### Computed band gaps, crystals that contain cadmium

VASP was used with TPSS to calculate the band gaps of the 6 crystals that contain cadmium tabulated below. Geometry relaxation was done separately with PBE+D3(BJ), and the resulting structures were used as they stood. The mean atomic mass is not a calculated result. It follows directly from the chemical formula.

| crystal | band gap (eV) | mean atomic mass (u) |
|---|---|---|
| CdS (WC type) | 0.000 | 72.2 |
| CdPTe3 (C2/m) | 0.386 | 105.2 |
| CdS (rock salt) | 0.478 | 72.2 |
| CdS (zinc blende) | 1.323 | 72.2 |
| CdS (wurtzite) | 1.407 | 72.2 |
| CdMoTeO6 (P-42_1m) | 3.159 | 48.0 |

As a rule, though not without exception, a higher mean atomic mass is accompanied by a smaller band gap in this set. The trend does not hold for CdPTe3 and CdS (WC type). Although CdPTe3 has the higher mean atomic mass of the two (105.2 u versus 72.2 u), its band gap of 0.386 eV is larger than that of CdS (WC type) (0.000 eV). Of the crystals listed, CdS (WC type) has the smallest band gap (0.000 eV) and CdMoTeO6 the largest (3.159 eV).